Bulk modulus, shear modulus, density and mean nearest-neighbour distance of crystals that contain selenium

VASP calculations at the PBE+D3(BJ) level were carried out for 7 crystals that contain selenium, and the resulting bulk modulus, shear modulus, density and mean nearest-neighbour distance are tabulated below.

```json
[
  {"crystal": "Bi2Se2O", "structure": "P4/nmm", "bulk modulus (GPa)": 63.60, "shear modulus (GPa)": 24, "density (g/cm³)": 8.3, "mean nearest-neighbour distance (Å)": 2.5920},
  {"crystal": "Bi4Te3Se3", "structure": "R-3m", "bulk modulus (GPa)": 39.19, "shear modulus (GPa)": 23, "density (g/cm³)": 7.9, "mean nearest-neighbour distance (Å)": 3.0046},
  {"crystal": "Hf3SeS5", "structure": "P3m1", "bulk modulus (GPa)": 39.73, "shear modulus (GPa)": 28, "density (g/cm³)": 6.5, "mean nearest-neighbour distance (Å)": 2.5502},
  {"crystal": "HfTiSe3S", "structure": "P3m1", "bulk modulus (GPa)": 38.20, "shear modulus (GPa)": 28, "density (g/cm³)": 6.3, "mean nearest-neighbour distance (Å)": 2.5626},
  {"crystal": "ZrHfSe2S2", "structure": "P3m1", "bulk modulus (GPa)": 38.27, "shear modulus (GPa)": 27, "density (g/cm³)": 5.9, "mean nearest-neighbour distance (Å)": 2.5885},
  {"crystal": "CdSe", "structure": "P6_3/mmc", "bulk modulus (GPa)": 53.20, "shear modulus (GPa)": 13, "density (g/cm³)": 5.8, "mean nearest-neighbour distance (Å)": 2.6538},
  {"crystal": "ScInSe3", "structure": "P3m1", "bulk modulus (GPa)": 36.95, "shear modulus (GPa)": 17, "density (g/cm³)": 5.0, "mean nearest-neighbour distance (Å)": 2.6038}
]
```

The mean shear modulus amounts to 28 GPa among the 3 crystals that contain sulfur and to 19 GPa among the rest. The mean nearest-neighbour distance is mostly smaller where the shear modulus is higher. This tendency is not followed by Bi4Te3Se3 and CdSe. Although Bi4Te3Se3 has the higher shear modulus (23 GPa against 13 GPa), its mean nearest-neighbour distance is larger (3.0046 Å against 2.6538 Å).